Table of Fermi velocities for crystals that contain cobalt

Listed below are the calculated Fermi velocities of 13 crystals that contain cobalt. The calculations were done with PBE in SIESTA. Before these calculations, the structures were relaxed with a different method, PBEsol. Unlike the other columns, the mean atomic mass does not come from the calculations but simply from the formula.

| crystal | structure | mean atomic mass (u) | mean Fermi velocity (×10⁵ m/s) |
|---|---|---|---|
| ZnCoRuGe | F-43m | 74.5 | 5.418 |
| HfCoSb | half-Heusler | 119.7 | 1.438 |
| CoNi2Pt | P2/m | 92.8 | 2.625 |
| CoNi2Pt | R-3m | 92.8 | 3.150 |
| VCoCu | Imm2 | 57.8 | 3.364 |
| MnCoNiPt | Pmm2 | 91.9 | 2.690 |
| CoRu3 | Pmm2 | 90.5 | 3.913 |
| CoNiPdPt | P4mm | 104.8 | 3.390 |
| FeCo2Ni | P-6m2 | 58.1 | 2.599 |
| CoIr | P-3m1 | 125.6 | 3.868 |
| CoNiSbI | P3m1 | 91.6 | 2.933 |
| FeCo | R-3m | 57.4 | 2.926 |
| CoCuTeSe | R3m | 82.3 | 3.551 |

No clear trend links the mean atomic mass to the Fermi velocity in this table. The Fermi velocity ranges from 1.438 ×10⁵ m/s for HfCoSb to 5.418 ×10⁵ m/s for ZnCoRuGe. Although the Fermi velocity of VCoCu (3.364 ×10⁵ m/s) is close to that of CoNiPdPt (3.390 ×10⁵ m/s), the two differ clearly in mean atomic mass, with 57.8 u and 104.8 u.